### Results for crystals of two elements: density and volume per atom

Calculations with PBE in VASP 6.6.1 were carried out for 10 crystals of two elements, and the resulting density and volume per atom are collected below. The mean atomic mass is not a result of the calculations but follows from the formula.

```json
[
  {"crystal": "Hf2Ru (cubic Laves)", "mean atomic mass (u)": 152.68, "density (g/cm³)": 13.1, "volume per atom (Å³)": 19.4},
  {"crystal": "W2Ge3 (P4mm)", "mean atomic mass (u)": 117.11, "density (g/cm³)": 10.5, "volume per atom (Å³)": 18.6},
  {"crystal": "NbSb (wurtzite)", "mean atomic mass (u)": 107.33, "density (g/cm³)": 8.0, "volume per atom (Å³)": 22.2},
  {"crystal": "CsCu3 (Cu3Au type)", "mean atomic mass (u)": 80.89, "density (g/cm³)": 6.0, "volume per atom (Å³)": 22.5},
  {"crystal": "Sr2Ca (P4/mmm)", "mean atomic mass (u)": 71.77, "density (g/cm³)": 2.2, "volume per atom (Å³)": 53.0},
  {"crystal": "Ge3P2 (P-6m2)", "mean atomic mass (u)": 55.97, "density (g/cm³)": 2.3, "volume per atom (Å³)": 39.9},
  {"crystal": "Zn3S2 (Fmm2)", "mean atomic mass (u)": 52.05, "density (g/cm³)": 4.2, "volume per atom (Å³)": 20.5},
  {"crystal": "Ca3Si2 (R-3c)", "mean atomic mass (u)": 35.28, "density (g/cm³)": 2.1, "volume per atom (Å³)": 28.1},
  {"crystal": "SiP5 (Cm)", "mean atomic mass (u)": 30.49, "density (g/cm³)": 3.0, "volume per atom (Å³)": 16.8},
  {"crystal": "HfH6 (Pm-3m)", "mean atomic mass (u)": 26.36, "density (g/cm³)": 8.3, "volume per atom (Å³)": 5.3}
]
```

The density and the volume per atom tend to move in opposite directions, a higher density usually being accompanied by a smaller volume per atom. One departure from this is found for NbSb compared with SiP5. The density is higher for NbSb (8.0 g/cm³ against 3.0 g/cm³), but the volume per atom is larger (22.2 Å³ against 16.8 Å³). NbSb is denser than SiP5 despite its larger volume per atom. This is because its atoms are heavier on average (107.33 u against 30.49 u), and density is mean atomic mass divided by volume per atom. The largest volume per atom in the table is found for Sr2Ca (53.0 Å³), the smallest for HfH6 (5.3 Å³).

The densities here are likely slightly too low, since PBE usually gives volumes slightly larger than measured.